**Crystals of space group P-3c1: lattice parameter c and maximum atomic spin moment**

Here we look at 7 crystals of space group P-3c1. Their lattice parameter c and maximum atomic spin moment were calculated with PBE+U, using VASP, and are collected in the table.

| crystal | c (Å) | max. spin moment of an atom (μB) |
|---|---|---|
| Ti2V4O9 | 14.232 | 2.52 |
| V2Mn4O9 | 14.041 | 4.56 |
| Nb2Mn4O9 | 14.517 | 4.59 |
| Ta2Mn4O9 | 14.519 | 4.61 |
| Ta2Mn2Fe2O9 | 14.286 | 4.59 |
| Cr4Tl2O9 | 14.291 | 2.98 |
| SrNi2Ge2O8 | 15.925 | 2.12 |

The lattice parameter c does not follow the maximum atomic spin moment in any clear way for these crystals. Consider V2Mn4O9 14.041 Å, Nb2Mn4O9 14.517 Å, Ta2Mn4O9 14.519 Å. Here a single element moves down its group, and the lattice parameter c grows at each step.